Using VASP 6.6.1 at the optB86b-vdW level, we calculated the effective hole mass and minimum direct gap of 7 sheets that contain sulfur. The values are listed below. The geometries come from an earlier relaxation with PBE+D3(BJ).

```json
[
  {"crystal": "HfS2", "form": "single layer", "hole mass (mₑ)": 0.252, "minimum direct gap (eV)": 2.04},
  {"crystal": "ZrS2", "form": "single layer", "hole mass (mₑ)": 0.258, "minimum direct gap (eV)": 1.66},
  {"crystal": "SnS2", "form": "single layer", "hole mass (mₑ)": 0.460, "minimum direct gap (eV)": 1.78},
  {"crystal": "WSeS", "form": "single layer", "hole mass (mₑ)": 0.472, "minimum direct gap (eV)": 1.79},
  {"crystal": "MoS2", "form": "4 layers", "hole mass (mₑ)": 0.699, "minimum direct gap (eV)": 1.54},
  {"crystal": "WMoSeS3", "form": "2 layers", "hole mass (mₑ)": 1.131, "minimum direct gap (eV)": 1.22},
  {"crystal": "Mo2Se3S", "form": "2 layers", "hole mass (mₑ)": 1.377, "minimum direct gap (eV)": 1.32}
]
```

If the crystals are compared in pairs, the one with the larger effective hole mass usually has the smaller minimum direct gap. The trend does not hold everywhere. Compare WSeS and ZrS2, with an effective hole mass of 0.472 mₑ and 0.258 mₑ respectively. Although WSeS has the larger effective hole mass, its minimum direct gap of 1.79 eV is larger than the 1.66 eV found for ZrS2. Of the crystals in the table, 3 contain molybdenum. Their mean minimum direct gap is 1.36 eV, whereas that of the rest is 1.82 eV. Of the crystals in the table, HfS2 has the largest minimum direct gap (2.04 eV) and WMoSeS3 the smallest minimum direct gap (1.22 eV).